# Computed lattice parameter b and maximum zone-centre phonon frequency without LO shift, crystals of space group Pmmm that contain bromine

Scope: 6 crystals of space group Pmmm that contain bromine. Quantities: lattice parameter b and maximum zone-centre phonon frequency without LO shift. Method: MACE-MPA-0, run in MACE 0.3.16. Unlike the other columns, the mean atomic mass is fixed by the formula alone.

\begin{tabular}{lrrr}
\hline
crystal & b (Å) & mean atomic mass (u) & max. phonon at Γ, no LO shift (cm⁻¹) \\
\hline
MgAgHBr2 & 3.76 & 58.6 & 1687.10 \\
NaMgHBr2 & 3.82 & 41.6 & 1451.69 \\
NaCdHBr2 & 3.88 & 59.2 & 1649.24 \\
KMgHBr2 & 4.01 & 44.8 & 1163.21 \\
InSnBrO3 & 4.09 & 60.2 & 603.44 \\
RbMgHBr2 & 4.11 & 54.1 & 1025.21 \\
\hline
\end{tabular}

The lattice parameter b ranges from 3.76 Å for MgAgHBr2 to 4.11 Å for RbMgHBr2. Sorting by lattice parameter b shows a tendency: a larger lattice parameter b is usually paired with a lower maximum zone-centre phonon frequency without LO shift. Compare NaCdHBr2 and NaMgHBr2. The lattice parameter b is 3.88 Å for NaCdHBr2 and 3.82 Å for NaMgHBr2, and the maximum zone-centre phonon frequency without LO shift is 1649.24 cm⁻¹ for NaCdHBr2 and 1451.69 cm⁻¹ for NaMgHBr2. The crystal with the larger lattice parameter b thus has the higher maximum zone-centre phonon frequency without LO shift, against the tendency.